Calculated maximum atomic spin moment and gap between filled and empty levels of point defects in crystals that contain silicon

The following values of maximum atomic spin moment and gap between filled and empty levels were obtained from r2SCAN calculations in VASP for 6 point defects in crystals that contain silicon.

| crystal | crystal structure | defect | max. spin moment of an atom (μB) | gap between filled and empty levels (eV) |
|---|---|---|---|---|
| Ni2SiO4 | spinel | 12.5% C | 1.7 | 0.325 |
| HfSiC2 | P-4m2 | B-doped, cell of 32 atoms | 0.3 | 0.000 |
| Si | Cmcm | Mo-doped, cell of 36 atoms | 1.6 | 0.479 |
| SiGe5N8 | Pm | 10% In | 0.4 | 0.059 |
| Cd2SiGeO6 | R3 | Bi-doped, cell of 40 atoms | 0.1 | 0.000 |
| HfSiN2O | P2_1 | Ga-doped, cell of 30 atoms | 0.5 | 0.298 |

Crystals with a larger gap between filled and empty levels tend to have a larger maximum atomic spin moment as well. The tendency does not hold for every pair. For Mo-doped Si, the gap between filled and empty levels is larger than for Ni2SiO4 with 12.5% C (0.479 eV and 0.325 eV), but the maximum atomic spin moment is smaller (1.6 μB and 1.7 μB).